**Calculated change in volume per atom and distance to the site's neighbours of point defects in crystals that contain phosphorus**

Below are 8 point defects in crystals that contain phosphorus. For each, change in volume per atom and distance to the site's neighbours were calculated with GFN1-xTB, using tblite 0.8.0.

| crystal | crystal structure | defect | change in volume (%) | mean distance to neighbours (Å) |
|---|---|---|---|---|
| AlGa2InP4 | P-42m | Ge-doped, cell of 32 atoms | 0.8 | 2.41 |
| Al2AsP | Cm | 16.7% Sn | 2.4 | 2.55 |
| Al3Ga4P7 | R3m | 8.33% Si | 0.3 | 2.29 |
| Al6SbAsP4 | Cm | Se-doped, cell of 36 atoms | 1.8 | 2.52 |
| Al5As2P3 | I-4m2 | Si-doped, cell of 50 atoms | 1.0 | 2.37 |
| Al3BAs2P2 | P3m1 | Pb-doped, cell of 32 atoms | 5.3 | 2.59 |
| Ga5As4P | I-4 | Be-doped, cell of 30 atoms | -2.9 | 2.32 |
| GaP | I-4m2 | Se-doped, +2.4% biaxial strain in the (001) plane, cell of 32 atoms | 1.6 | 2.58 |

Pb-doped Al3BAs2P2 has the largest change in volume per atom in the table, 5.3 %. The smallest change in volume per atom belongs to Be-doped Ga5As4P, with -2.9 %. A larger distance to the site's neighbours mostly goes with a larger change in volume per atom. Ge-doped AlGa2InP4 and Si-doped Al5As2P3 break the trend. The distance to the site's neighbours is larger for Ge-doped AlGa2InP4 (2.41 Å) than for Si-doped Al5As2P3 (2.37 Å). The change in volume per atom is smaller for Ge-doped AlGa2InP4 (0.8 %) than for Si-doped Al5As2P3 (1.0 %). For the 4 crystals that contain gallium, the change in volume per atom averages 0.0 %. For the remaining crystals it averages 2.6 %.